The table lists the band gap and formation energy of 8 crystals of space group P6_3/mmc that contain fluorine, calculated with PBEsol in Quantum ESPRESSO 7.5. No calculation enters the mean atomic mass, which follows from the formula.

```
crystal  band gap (eV)  formation energy (eV/atom)  mean atomic mass (u)
LiTaF3             0.0                     -1.8830                    49
LiNbF3             0.0                     -2.0226                    31
LiVF3              0.3                     -2.5138                    23
LiCuF2             0.6                     -1.8545                    27
LiAgF2             1.6                     -1.9141                    38
SrIF               3.6                     -2.9215                    78
SrBrF              4.8                     -3.1273                    62
SrClF              5.4                     -3.2474                    47
```

The formation energy tends to be lower where the band gap is larger. One exception: LiCuF2 has a larger band gap than LiNbF3 (0.6 eV against 0.0 eV), while its formation energy is higher (-1.8545 eV/atom against -2.0226 eV/atom). LiAgF2 and LiVF3 also deviate. The band gap of LiAgF2 is larger (1.6 eV against 0.3 eV), but its formation energy, -1.9141 eV/atom, is higher than the -2.5138 eV/atom of LiVF3.